For 10 point defects in crystals that contain selenium I computed the outward shift of the neighbours and defect formation energy with PBEsol. The calculations were carried out in the unnamed code, and the table summarizes the results.

```
crystal     crystal structure                                                                        defect  mean outward shift of neighbours (Å)  defect formation energy (eV)
GaInSe2                     –                                    In-on-Ga antisite, sheet, cell of 48 atoms                                 0.158                         0.117
Cd4Se3S                    Cm                                            Se-on-S antisite, cell of 32 atoms                                 0.082                         0.129
ScSbTe2Se                   –                                    Te-on-Se antisite, sheet, cell of 35 atoms                                 0.029                         0.255
MnSe                     Immm  Se-on-Mn antisite, +2% biaxial strain in the (11-20) plane, cell of 36 atoms                                 0.165                         1.317
GeSn4Te4Se                 Cm                             Se-on-Sn antisite (site 3 of 4), cell of 30 atoms                                 0.010                         1.344
Cr4InAgSe8              F-43m                                           Ag-on-Cr antisite, cell of 28 atoms                                 0.138                         1.718
Cd2TeSe                  C222         Cd vacancy, −3.6% biaxial strain in the (110) plane, cell of 31 atoms                                −0.315                         2.435
In5CuSe8                F-43m                   Cu-on-Se antisite (next to 1 Cu and 3 In), cell of 28 atoms                                 0.006                         2.893
MgZn3Se2S2               P3m1                           S vacancy (next to 3 Mg and 1 Zn), cell of 31 atoms                                −0.260                         3.833
Mo4Te4SeS3                  –              Mo vacancy (next to 2 S, 1 Se and 3 Te), sheet, cell of 35 atoms                                −0.035                         4.968
```

The defect formation energy and the outward shift of the neighbours broadly run against each other in this table. A higher defect formation energy usually comes with a smaller outward shift of the neighbours. The trend breaks down for the Se-on-Mn antisite in MnSe relative to the Se-on-S antisite in Cd4Se3S. Its defect formation energy is higher, at 1.317 eV against 0.129 eV, but its outward shift of the neighbours is larger, at 0.165 Å against 0.082 Å. The comparison of the Ag-on-Cr antisite in Cr4InAgSe8 with the Te-on-Se antisite in ScSbTe2Se runs against the tendency too: the defect formation energy is higher for the Ag-on-Cr antisite in Cr4InAgSe8 (1.718 eV) than for the Te-on-Se antisite in ScSbTe2Se (0.255 eV), but the outward shift of the neighbours of the Ag-on-Cr antisite in Cr4InAgSe8 (0.138 Å) is larger than the 0.029 Å I calculate for the Te-on-Se antisite in ScSbTe2Se.